The following table summarizes the ionisation energy and minimum direct gap of 9 films with (100) faces, as calculated with CP2K 2026.2 at the revPBE+D3(BJ) level. The atomic positions and cell parameters had been optimized with PBEsol before these calculations were performed.

| crystal | crystal structure | film | ionisation energy (eV) | minimum direct gap (eV) |
|---|---|---|---|---|
| K2HgO2(100) | I4/mmm | 5.8 Å | 2.866 | 0.49 |
| SiSn(100) | Imm2 | 4.2 Å, H-capped | 4.802 | 1.95 |
| ZnGeN2(100) | Pna2_1 | 8.2 Å | 5.406 | 1.22 |
| AlIn2Cu3O6(100) | C2/m | 21.1 Å | 5.609 | 0.26 |
| La2AlGaO6(100) | I4/m | 8.1 Å | 6.010 | 3.40 |
| SiGeO4(100) | Pmn2_1 | 8.3 Å | 6.793 | 1.02 |
| Al2O3(100) | C2/m | 11.5 Å | 6.959 | 4.65 |
| Ga2O3(100) | C2/m | 17.9 Å | 6.999 | 2.34 |
| Mg3H2Cl4(100) | I4/mmm | 10.9 Å | 7.581 | 4.36 |

Of all entries, Mg3H2Cl4(100) shows the highest ionisation energy (7.581 eV) and K2HgO2(100) the lowest (2.866 eV). Crystals with a larger minimum direct gap tend to have a higher ionisation energy as well. A deviation is observed for SiSn(100) compared with AlIn2Cu3O6(100). Its minimum direct gap is larger (1.95 eV against 0.26 eV), but its ionisation energy (4.802 eV) is lower than that of AlIn2Cu3O6(100) (5.609 eV).